I computed the band gaps of 11 crystals that contain antimony at the AK13 level with VASP, and the table below summarizes the values. Before these calculations, I relaxed all structures with r2SCAN. I derived the mean atomic mass from the chemical formula, not from the calculations.

| crystal | structure | mean atomic mass (u) | band gap (eV) |
|---|---|---|---|
| ScSbO4 | Cmmm | 38.45 | 2.591 |
| Al7Sb2As2P3 | R3m | 48.23 | 1.434 |
| HfIrSb | half-Heusler | 164.16 | 1.278 |
| BaSb | P-6m2 | 129.55 | 1.043 |
| ScAg2SbS4 | P2/m | 63.84 | 0.889 |
| NbRuSb | half-Heusler | 105.25 | 0.497 |
| AlIn2Sb2As | P3m1 | 95.84 | 0.320 |
| AlIn2Sb2P | P3m1 | 88.52 | 0.302 |
| InSb | zinc blende | 118.29 | 0.292 |
| Ga2SbAs2P | Imm2 | 73.67 | 0.230 |
| Ga3B2Sb5 | R3m | 83.96 | 0.000 |

Within this set, the band gap and the mean atomic mass vary without any evident connection. I obtain the largest band gap for ScSbO4, with 2.591 eV, and the smallest for Ga3B2Sb5, with 0.000 eV.